Electron–phonon coupling constant, maximum zone-centre phonon frequency without LO shift, basal-plane Drude plasma energy and minimum optical phonon frequency of crystals of space group I4/mmm

For 7 crystals of space group I4/mmm, the electron–phonon coupling constant, maximum zone-centre phonon frequency without LO shift, basal-plane Drude plasma energy and minimum optical phonon frequency were calculated with r2SCAN using the unnamed plane-wave code, and the results are collected in the table below.

```
crystal  electron–phonon coupling λ  max. phonon at Γ, no LO shift (cm⁻¹)  basal-plane Drude plasma energy (eV)  min. optical phonon at Γ (cm⁻¹)
PdPt3                          0.56                                201.10                                  7.13                            104.1
TiIr3                          0.51                                238.61                                  5.02                            104.4
Zr2Ag                          0.34                                206.50                                  3.75                            115.6
Ti2Pd                          0.30                                316.64                                  4.85                            152.4
Cu3Pd                          0.11                                244.36                                  7.03                            148.2
Ag3Pd                          0.09                                180.51                                  7.29                            117.5
WSi2                           0.07                                456.42                                  2.61                            265.0
```

Crystals with a higher basal-plane Drude plasma energy tend, on the whole, to have a lower maximum zone-centre phonon frequency without LO shift. One departure from the trend involves Cu3Pd and Zr2Ag. The basal-plane Drude plasma energy is 7.03 eV for Cu3Pd and 3.75 eV for Zr2Ag, whereas the maximum zone-centre phonon frequency without LO shift is 244.36 cm⁻¹ and 206.50 cm⁻¹ respectively, so the maximum zone-centre phonon frequency without LO shift of Cu3Pd is higher despite its higher basal-plane Drude plasma energy. Splitting the table, the 4 entries that contain palladium average 6.58 eV in basal-plane Drude plasma energy, compared with 3.79 eV for the others.